# Computed volumes per atom of crystals of four elements

I ran r2SCAN calculations in VASP for 15 crystals of four elements, and the table gives their volumes per atom. The mean atomic mass column is derived from the formulas, not from the calculations. Not all of these crystals are known to be makeable, and some exist only on paper. Calculations like these do not settle that.

| crystal | structure | mean atomic mass (u) | volume per atom (Å³) |
|---|---|---|---|
| YScAl2N4 | P4/mmm | 30.5 | 11.1 |
| Sc2Al2InN5 | Imm2 | 32.9 | 10.5 |
| YAl2InN4 | C2/m | 39.2 | 10.9 |
| Ti2TaVSi4 | Pmmm | 55.0 | 14.4 |
| ZrHfMo4N6 | C2/m | 61.5 | 10.9 |
| Ta2Nb2VC5 | R3m | 65.9 | 10.8 |
| Ca6PbBiN2 | Fm-3m | 68.5 | 23.5 |
| Ga4Sb2PN | R3m | 70.9 | 22.1 |
| Ge3Sn2Se4S | Cm | 80.3 | 24.9 |
| GaAu2BiO4 | P-3m1 | 92.1 | 14.7 |
| La2Pd4As3P | Amm2 | 95.9 | 19.1 |
| BaPbNCl | Pmm2 | 98.5 | 27.3 |
| GeSnTeSe | P4mm | 99.5 | 28.1 |
| AlAgSnTe4 | I-4 | 109.1 | 33.9 |
| ScGeBiTe4 | Cmme | 119.6 | 31.8 |

Where the mean atomic mass is higher, the volume per atom is mostly larger too. Ta2Nb2VC5 does not follow this: its mean atomic mass is higher than that of YScAl2N4 (65.9 u against 30.5 u), yet its volume per atom is smaller (10.8 Å³ against 11.1 Å³). Comparing GaAu2BiO4 with Ca6PbBiN2 gives another exception, since for GaAu2BiO4 a higher mean atomic mass (92.1 u against 68.5 u) comes together with a volume per atom that is smaller (14.7 Å³ against 23.5 Å³). The 3 crystals that contain tellurium have a mean volume per atom of 31.3 Å³, the others a mean of 16.7 Å³.